Calculated density, maximum zone-centre phonon frequency without LO shift, volume per atom and minimum optical phonon frequency of crystals of space group I-4m2 that contain nitrogen

For 9 crystals of space group I-4m2 that contain nitrogen, the density, maximum zone-centre phonon frequency without LO shift, volume per atom and minimum optical phonon frequency were calculated with PET-MAD-S 1.6 using UPET 0.3.1, and the results are collected in the table below.

```
crystal,density (g/cm³),"max. phonon at Γ, no LO shift (cm⁻¹)",volume per atom (Å³),min. optical phonon at Γ (cm⁻¹)
Au4NF,13.38,459,16.979,-65.1
ZrTiW2N4,11.20,543,10.426,-270.4
ZrHfNb2N4,9.35,502,11.359,-152.5
HfSeSN2,6.76,678,15.596,-82.1
YAlGa2N4,6.02,716,10.730,-257.9
YSc2GaN4,5.31,598,11.900,-155.2
ZrSeSN2,4.81,655,15.883,-81.5
TiSeSN2,4.31,611,14.386,-184.2
ZrBN2Cl,3.97,1696,13.835,160.7
```

In terms of density, the extremes are Au4NF (13.38 g/cm³) and ZrBN2Cl (3.97 g/cm³). As a rule, though not in every case, the maximum zone-centre phonon frequency without LO shift is lower where the density is higher. For YAlGa2N4 and TiSeSN2 the pattern is reversed: YAlGa2N4 has the higher density (6.02 g/cm³ vs 4.31 g/cm³) but the higher maximum zone-centre phonon frequency without LO shift (716 cm⁻¹ vs 611 cm⁻¹). The density increases at each step along TiSeSN2 4.31 g/cm³, ZrSeSN2 4.81 g/cm³, HfSeSN2 6.76 g/cm³, in which a single element is replaced by the next one down its group. The 3 crystals that contain sulfur have a mean density of 5.29 g/cm³, compared with 8.21 g/cm³ for the rest.

A negative value in the table denotes an imaginary frequency, which indicates that the structure is not stable in this form.